Crystals that contain calcium, calculated Debye temperature and Young's modulus

The table lists Debye temperature and Young's modulus for 14 crystals that contain calcium, calculated with r2SCAN in the unnamed plane-wave code. Mean atomic masses are taken from the formulas, not from the calculations.

```
crystal                    elastic Debye temperature (K)  Young's modulus (GPa)  mean atomic mass (u)
BaSr2CaSb2O (I4mm)                                 238.3                     59                 87.45
SrCaTi2O6 (Fm-3m)                                  747.4                    297                 31.94
CaWO4 (I4_1/amd)                                   319.2                     79                 47.99
CaMg2Hg3O6 (C2/m)                                  254.5                     70                 65.54
CaAl2 (cubic Laves)                                518.1                    112                 31.35
CaSiO3 (cubic perovskite)                         1001.2                    415                 23.23
Ca2LiReO6 (Fm-3m)                                  500.9                    159                 36.93
CaCuO2 (P4/mmm)                                    572.6                    189                 33.91
CaRuO3 (cubic perovskite)                          591.1                    227                 37.83
Ca2Mg4Te3S3 (C2/m)                                 316.2                     71                 54.70
Ca2MgHg3O6 (C2/m)                                  229.8                     57                 66.85
CaHgO2 (R-3m)                                      209.4                     47                 68.17
CaMgHf2P4 (P4/mmm)                                 416.5                    166                 68.16
Ca3VSe4 (Pm-3m)                                    347.0                     94                 60.88
```

The Young's modulus ranges from 47 GPa for CaHgO2 to 415 GPa for CaSiO3. Where the Debye temperature is higher, the Young's modulus is mostly higher as well. CaAl2 departs from this. Its Debye temperature is higher than that of CaMgHf2P4 (518.1 K against 416.5 K), yet its Young's modulus is lower (112 GPa against 166 GPa). Separating the 3 crystals that contain mercury gives a mean Young's modulus of 58 GPa for them and 170 GPa for the rest.